A look at mean nearest-neighbour distance, formation energy, density and electronic permittivity in crystals that contain hydrogen

Each of the 9 crystals that contain hydrogen in this table comes with its mean nearest-neighbour distance, formation energy, density and electronic permittivity, as calculated with r2SCAN in the unnamed plane-wave code. These calculations say nothing about whether each crystal can be made in practice. Some of them exist only on paper.

| crystal | structure | mean nearest-neighbour distance (Å) | formation energy (eV/atom) | density (g/cm³) | electronic relative permittivity |
|---|---|---|---|---|---|
| NaH2N | Fddd | 1.371 | -0.41 | 1.440 | 2.4 |
| Ca2PH3O6 | P-62m | 1.397 | -2.11 | 2.793 | 3.0 |
| InHO2 | Pmn2_1 | 1.434 | -1.58 | 6.115 | 3.8 |
| TaNbH2O6 | R-3 | 1.566 | -2.10 | 6.920 | 6.5 |
| MgH2 | Pnma | 1.983 | -0.17 | 1.788 | 5.0 |
| Cd2H3F | Pn-3m | 2.249 | -0.25 | 5.850 | 6.2 |
| Cd2HF3 | Pn-3m | 2.318 | -1.75 | 6.123 | 3.3 |
| La2HS2F | P-6m2 | 2.603 | -2.65 | 5.284 | 5.9 |
| Ac4AsPH4Br2 | C2/m | 2.727 | -1.48 | 7.131 | 6.6 |

Of all the crystals here, Ac4AsPH4Br2 has the highest electronic permittivity (6.6) and NaH2N the lowest (2.4). Here mean nearest-neighbour distance and electronic permittivity go hand in hand. Where the mean nearest-neighbour distance is larger, the electronic permittivity is usually higher too. Compare Cd2HF3 with TaNbH2O6. Cd2HF3 has a larger mean nearest-neighbour distance, 2.318 Å against 1.566 Å, and still its electronic permittivity, at 3.3, is lower than that of TaNbH2O6, at 6.5.